### Table of c-axis lattice thermal conductivity at 300 K and volume per atom for crystals of three elements

We calculated the c-axis lattice thermal conductivity at 300 K and volume per atom of 8 crystals of three elements with PET-OMat-S, using UPET, and collected the results in the table below.

| crystal | structure | c-axis lattice thermal conductivity at 300 K (W/(m K)) | volume per atom (Å³) |
|---|---|---|---|
| Al3SbP2 | I-4m2 | 15.6 | 23.67 |
| B2SbAs | R3m | 173.4 | 16.22 |
| B3SbP2 | I-4m2 | 80.5 | 13.75 |
| GaIn3N4 | P3m1 | 41.0 | 15.02 |
| ZnHgS2 | P-4m2 | 1.7 | 23.35 |
| GaIn3As4 | P3m1 | 11.5 | 28.24 |
| AlBN2 | P-4m2 | 67.6 | 8.20 |
| GaIn3P4 | P3m1 | 31.6 | 25.06 |

Looking at the c-axis lattice thermal conductivity at 300 K, B2SbAs comes out on top with 173.4 W/(m K), and ZnHgS2 comes last with 1.7 W/(m K). Broadly speaking, the crystals whose c-axis lattice thermal conductivity at 300 K is higher are the ones whose volume per atom is smaller. One exception is B2SbAs compared with AlBN2: B2SbAs has the higher c-axis lattice thermal conductivity at 300 K of the two (173.4 W/(m K) against 67.6 W/(m K)), yet its volume per atom is larger (16.22 Å³ against 8.20 Å³). Likewise, GaIn3P4 has a higher c-axis lattice thermal conductivity at 300 K than ZnHgS2 (31.6 W/(m K) vs. 1.7 W/(m K)) but a volume per atom that is larger (25.06 Å³ vs. 23.35 Å³). The mean c-axis lattice thermal conductivity at 300 K is 107.2 W/(m K) for the group of 3 crystals that contain boron, against 20.3 W/(m K) outside that group.